Table of Poisson's ratio, mean nearest-neighbour distance and density for crystals of space group Cmm2

The table gives calculated values for 9 crystals of space group Cmm2. It shows the Poisson's ratio, mean nearest-neighbour distance and density. We used MACE-MPA-0 in MACE 0.3.16 for all of them.

```
crystal	Poisson's ratio	mean nearest-neighbour distance (Å)	density (g/cm³)
TiTaMo2	0.35	2.693	10.535
TaAu3Te2S2	0.29	2.504	7.964
Hf2GeSnO8	0.28	1.994	7.872
MnFe7B4	0.22	2.141	7.559
Zr2GeSnO8	0.29	2.006	5.681
Mg2Sb3AsO12	0.25	1.960	5.640
Ti2GeSnO8	0.28	1.946	5.274
AlIn3Sb2P2	0.32	2.560	4.787
Zn3CdSe2S2	0.31	2.435	4.711
```

The Poisson's ratio is highest for TiTaMo2, at 0.35. It is lowest for MnFe7B4, at 0.22. There is a trend in the table. Crystals with a larger mean nearest-neighbour distance tend to have a higher Poisson's ratio. MnFe7B4 does not fit the trend when compared with Ti2GeSnO8. It has the larger mean nearest-neighbour distance of the two (2.141 Å and 1.946 Å). However, its Poisson's ratio is lower (0.22 and 0.28). We can follow one element down its group: Ti2GeSnO8 0.28, Zr2GeSnO8 0.29, Hf2GeSnO8 0.28. The Poisson's ratio does not follow a single direction.